For 10 crystals that contain nitrogen we computed the minimum optical phonon frequency, volume per atom and density at the PET-OMat-S level in UPET 0.3.1. The results are given in the following table.

```json
[
  {"crystal": "Cr2WMoN4", "structure": "Cm", "min. optical phonon at Γ (cm⁻¹)": 127, "volume per atom (Å³)": 9.23, "density (g/cm³)": 9.9},
  {"crystal": "ZrTiW2N4", "structure": "Pmm2", "min. optical phonon at Γ (cm⁻¹)": -157, "volume per atom (Å³)": 10.54, "density (g/cm³)": 11.1},
  {"crystal": "Mn2Ni2N", "structure": "Cmmm", "min. optical phonon at Γ (cm⁻¹)": -94, "volume per atom (Å³)": 10.68, "density (g/cm³)": 7.5},
  {"crystal": "Hf2MoSiN4", "structure": "P4mm", "min. optical phonon at Γ (cm⁻¹)": -374, "volume per atom (Å³)": 10.95, "density (g/cm³)": 10.2},
  {"crystal": "Zr3MoN4", "structure": "Cmmm", "min. optical phonon at Γ (cm⁻¹)": -75, "volume per atom (Å³)": 11.60, "density (g/cm³)": 7.6},
  {"crystal": "AlB2PN2", "structure": "Cm", "min. optical phonon at Γ (cm⁻¹)": -75, "volume per atom (Å³)": 13.15, "density (g/cm³)": 2.3},
  {"crystal": "GaIn3N4", "structure": "R3m", "min. optical phonon at Γ (cm⁻¹)": 63, "volume per atom (Å³)": 15.02, "density (g/cm³)": 6.5},
  {"crystal": "TiTlCuN2", "structure": "P-4m2", "min. optical phonon at Γ (cm⁻¹)": 37, "volume per atom (Å³)": 16.79, "density (g/cm³)": 6.8},
  {"crystal": "Al4SbAs2N", "structure": "Pm", "min. optical phonon at Γ (cm⁻¹)": 69, "volume per atom (Å³)": 20.77, "density (g/cm³)": 3.9},
  {"crystal": "AlGa2Sb2N", "structure": "P3m1", "min. optical phonon at Γ (cm⁻¹)": 21, "volume per atom (Å³)": 23.44, "density (g/cm³)": 5.0}
]
```

The volume per atom and the density mostly move in opposite directions here. A crystal with a larger volume per atom usually has a lower density. For TiTlCuN2 against AlB2PN2 it works the other way: the larger volume per atom belongs to TiTlCuN2 (16.79 Å³ against 13.15 Å³), but the density of TiTlCuN2 is higher (6.8 g/cm³ against 2.3 g/cm³).

The higher density of TiTlCuN2 comes from its heavier atoms. They average 68.8 u, against 17.9 u for AlB2PN2, which more than makes up for the larger volume per atom in TiTlCuN2. The volume per atom is largest for AlGa2Sb2N (23.44 Å³) and smallest for Cr2WMoN4 (9.23 Å³). With volumes per atom of 10.54 Å³ and 10.68 Å³, ZrTiW2N4 and Mn2Ni2N are almost level, but the density separates them clearly: 11.1 g/cm³ against 7.5 g/cm³.

In the phonon table, negative frequencies stand for imaginary ones, which means the structure is not stable in this form. One limit to keep in mind: calculations of this kind do not show whether a crystal can be made, and some of these exist only on paper.